Computed elastic constant C44, Young's modulus and elastic constant C12 in crystals of two elements

For 8 crystals of two elements, the elastic constant C44, Young's modulus and elastic constant C12 were calculated with PBEsol+D3(BJ) in SIESTA, and the results are collected in the table.

```
crystal           C44 (GPa)  Young's modulus (GPa)  C12 (GPa)
In2O3 (R-3c)             59                    162      151.9
SiC (P6_3mc)            157                    439      117.5
SiC (wurtzite)          150                    436      114.1
MgO (rock salt)         155                    334       81.6
InAs (Pa-3)              26                     69       43.5
MgS (rock salt)          55                    148       34.0
MgSe (rock salt)         44                    123       29.9
MgF2 (fluorite)           7                     82       21.3
```

There is a tendency for a higher elastic constant C12 to go with a higher elastic constant C44. In2O3 and MgO go against this tendency. The elastic constant C12 of In2O3 is higher (151.9 GPa against 81.6 GPa), while its elastic constant C44 is lower: 59 GPa against 155 GPa.